Crystals of space group Pmm2: calculated bulk modulus, Poisson's ratio and Young's modulus

Here we present bulk modulus, Poisson's ratio and Young's modulus for 14 crystals of space group Pmm2, all calculated with PET-OMat-S in UPET 0.3.1.

| crystal | bulk modulus (GPa) | Poisson's ratio | Young's modulus (GPa) |
|---|---|---|---|
| AlIn5As6 | 50.6 | 0.27 | 69.77 |
| Fe8Co4Ni3Pd | 149.3 | 0.37 | 117.33 |
| CoCu5AgPt | 147.3 | 0.36 | 126.15 |
| ZrHf2MoO8 | 174.6 | 0.28 | 227.53 |
| NbW3C2N2 | 350.4 | 0.23 | 575.79 |
| FeCoPd2 | 164.2 | 0.37 | 126.66 |
| VCrN2 | 380.6 | 0.23 | 607.73 |
| Hf2PdPtSiGe | 147.4 | 0.31 | 164.07 |
| Al6As4PN | 76.8 | 0.27 | 105.06 |
| ScCuTeS | 35.0 | 0.24 | 54.95 |
| Al4In4Sb5As3 | 47.1 | 0.27 | 63.99 |
| TiTaMo2Si4 | 172.7 | 0.33 | 171.89 |
| Co4Ni3Cu5 | 176.7 | 0.33 | 180.86 |
| TaNb3As2N2 | 219.0 | 0.27 | 298.26 |

At the two ends of the bulk modulus range sit VCrN2, with 380.6 GPa, and ScCuTeS, with 35.0 GPa. The Young's modulus and the bulk modulus broadly rise together: where the Young's modulus is higher, the bulk modulus is mostly higher. The trend does not hold for CoCu5AgPt and Fe8Co4Ni3Pd. Although CoCu5AgPt has the higher Young's modulus (126.15 GPa versus 117.33 GPa), its bulk modulus of 147.3 GPa is lower than the 149.3 GPa of Fe8Co4Ni3Pd.